# Calculated effective electron mass and density of crystals that contain silicon

Using GPAW, we computed the effective electron mass and density of 7 crystals that contain silicon at the LDA level. The results are listed in the table.

```
crystal        structure  electron mass (mₑ)  density (g/cm³)
HfPdSi      half-Heusler                0.66             9.81
Si2N2O            Cmc2_1                0.48             2.81
ZrSiC2            P6_3mc                0.45             4.65
SiSnCO6               P2                0.64             3.77
ZnCdSi2As4           I-4                0.07             5.06
HfSiSnO6              P2                0.73             3.97
ZnSiN2              R-3m                0.42             6.06
```

Values of the effective electron mass span the interval between 0.07 mₑ, found for ZnCdSi2As4, and 0.73 mₑ, found for HfSiSnO6. Across the crystals listed, the effective electron mass gives no reliable indication of the density. For the 3 crystals that contain oxygen, we obtain a mean effective electron mass of 0.62 mₑ, while the rest average 0.40 mₑ.